### Overview of minimum optical phonon frequency, Young's modulus, elastic constant C11 and bulk modulus in crystals of two elements

Below are the minimum optical phonon frequency, Young's modulus, elastic constant C11 and bulk modulus of 13 crystals of two elements. All values were calculated with PET-OMat-S using UPET 0.3.1.

```json
[
  {"crystal": "Co3C (R-3c)", "min. optical phonon at Γ (cm⁻¹)": 120, "Young's modulus (GPa)": 210.21, "C11 (GPa)": 321, "bulk modulus (GPa)": 213.3},
  {"crystal": "Al5Fe3 (P4/mmm)", "min. optical phonon at Γ (cm⁻¹)": 132, "Young's modulus (GPa)": 253.83, "C11 (GPa)": 268, "bulk modulus (GPa)": 149.3},
  {"crystal": "Sc3N2 (R-3m)", "min. optical phonon at Γ (cm⁻¹)": 135, "Young's modulus (GPa)": 96.14, "C11 (GPa)": 265, "bulk modulus (GPa)": 114.9},
  {"crystal": "TaRh (P4/nmm)", "min. optical phonon at Γ (cm⁻¹)": 110, "Young's modulus (GPa)": 156.85, "C11 (GPa)": 256, "bulk modulus (GPa)": 205.7},
  {"crystal": "Ti3Mo5 (Im-3m)", "min. optical phonon at Γ (cm⁻¹)": 147, "Young's modulus (GPa)": 38.46, "C11 (GPa)": 251, "bulk modulus (GPa)": 186.3},
  {"crystal": "PtSi4 (P4/nbm)", "min. optical phonon at Γ (cm⁻¹)": 99, "Young's modulus (GPa)": 108.62, "C11 (GPa)": 197, "bulk modulus (GPa)": 126.9},
  {"crystal": "Si7Ge3 (R3m)", "min. optical phonon at Γ (cm⁻¹)": 62, "Young's modulus (GPa)": 136.66, "C11 (GPa)": 160, "bulk modulus (GPa)": 77.3},
  {"crystal": "Ta2In3 (P4/m)", "min. optical phonon at Γ (cm⁻¹)": 52, "Young's modulus (GPa)": 93.51, "C11 (GPa)": 153, "bulk modulus (GPa)": 104.4},
  {"crystal": "HgPd (P4/mmm)", "min. optical phonon at Γ (cm⁻¹)": 113, "Young's modulus (GPa)": 87.16, "C11 (GPa)": 149, "bulk modulus (GPa)": 112.8},
  {"crystal": "Au5Sb (R32)", "min. optical phonon at Γ (cm⁻¹)": 27, "Young's modulus (GPa)": 50.29, "C11 (GPa)": 132, "bulk modulus (GPa)": 115.2},
  {"crystal": "SiSn (P6_3mc)", "min. optical phonon at Γ (cm⁻¹)": 36, "Young's modulus (GPa)": 85.58, "C11 (GPa)": 102, "bulk modulus (GPa)": 51.9},
  {"crystal": "Cd7Ge (P4/mmm)", "min. optical phonon at Γ (cm⁻¹)": 22, "Young's modulus (GPa)": 9.57, "C11 (GPa)": 60, "bulk modulus (GPa)": 42.5},
  {"crystal": "AlPb2 (I4/mmm)", "min. optical phonon at Γ (cm⁻¹)": 38, "Young's modulus (GPa)": 14.63, "C11 (GPa)": 55, "bulk modulus (GPa)": 32.5}
]
```

The highest minimum optical phonon frequency in the table belongs to Ti3Mo5 (147 cm⁻¹), the lowest to Cd7Ge (22 cm⁻¹). Crystals with a higher minimum optical phonon frequency mostly have a higher elastic constant C11 as well. Compared with Co3C, Ti3Mo5 has the higher minimum optical phonon frequency (147 cm⁻¹ against 120 cm⁻¹), yet its elastic constant C11, at 251 GPa against 321 GPa, is lower.